## Results for crystals of space group R3m: minimum direct gap, formation energy, volume per atom and density

The table lists minimum direct gap, formation energy, volume per atom and density for 14 crystals of space group R3m, calculated with HSE06 in the unnamed code.

```
crystal,minimum direct gap (eV),formation energy (eV/atom),volume per atom (Å³),density (g/cm³)
Cd4HgTe4Se,0.77,-0.56,34.026,6.05
InHgPSe,0.59,-0.34,27.335,6.46
MgSnAsP,0.44,-0.35,26.424,3.91
Al2In3As5,1.01,-0.44,26.189,4.90
AgSbSeS,1.31,-0.18,22.584,6.26
Al2Ga3SbP4,0.74,-0.49,21.999,3.84
Ga4SbAs4N,1.42,-0.18,21.588,5.49
ScAgSeS,2.73,-1.33,20.806,5.26
CuGePS,0.65,-0.30,18.916,4.37
CdO,1.07,-1.02,16.324,6.53
Al2In3N5,1.34,-0.42,13.391,5.81
KNbO3,4.88,-2.60,12.966,4.61
ZnO,2.48,-1.54,11.940,5.66
MgO,5.21,-2.70,11.834,2.83
```

The volume per atom ranges from 11.834 Å³ for MgO to 34.026 Å³ for Cd4HgTe4Se. Across the table, minimum direct gaps and volumes per atom mostly move in opposite directions. Exceptions exist, among them AgSbSeS and CuGePS. The minimum direct gap of AgSbSeS is larger (1.31 eV versus 0.65 eV), while its volume per atom is larger (22.584 Å³ versus 18.916 Å³). Ga4SbAs4N and CdO likewise go against the tendency. The minimum direct gap of Ga4SbAs4N is larger (1.42 eV against 1.07 eV), while its volume per atom is larger (21.588 Å³ against 16.324 Å³ for CdO). The 4 crystals that contain oxygen have a mean volume per atom of 13.266 Å³, the rest 23.326 Å³.